## Band gaps of crystals that contain niobium

The band gaps listed here for 17 crystals that contain niobium are calculated values. We obtained them with PBE0 in VASP 6.6.1. The structures used here are not relaxed with the same method. They were relaxed earlier with PBE. No calculation went into the mean atomic mass. It is derived from the formula of each crystal.

| crystal | band gap (eV) | mean atomic mass (u) |
|---|---|---|
| Nb2Pd3Se8 (Pbam) | 1.8 | 87.4 |
| NbFeSb (half-Heusler) | 2.0 | 90.2 |
| NbVO5 (Pmc2_1) | 3.5 | 32.0 |
| LiNbAgSbO6 (R3) | 3.7 | 42.5 |
| TaNbAg2O6 (R3) | 4.1 | 58.6 |
| TaNbSb2O10 (P1) | 4.4 | 48.4 |
| NbSbO5 (Cc) | 4.4 | 42.1 |
| NbAsO4 (Pnna) | 4.4 | 38.6 |
| Nb2O5 (C2/m) | 4.6 | 38.0 |
| TaNbSbAsO10 (Amm2) | 4.8 | 45.0 |
| Ba2ScNbO6 (Fm-3m) | 4.9 | 50.9 |
| Ba3Nb2ZnO9 (P-3m1) | 5.0 | 53.8 |
| Ba2YNbO6 (Fm-3m) | 5.2 | 55.2 |
| Ba2LuNbO6 (Fm-3m) | 5.2 | 63.9 |
| Ba2LaNbO6 (Fm-3m) | 5.2 | 60.2 |
| KNaNb2O6 (R3) | 6.1 | 34.4 |
| Na3NbH6O7 (R3) | 6.8 | 16.5 |

The largest band gap here is that of Na3NbH6O7, 6.8 eV, and the smallest is that of Nb2Pd3Se8, 1.8 eV. In this table the mean atomic mass and the band gap show no clear relation.

Not every crystal here is known to be makeable. These calculations cannot show that, and some of the entries exist only on paper.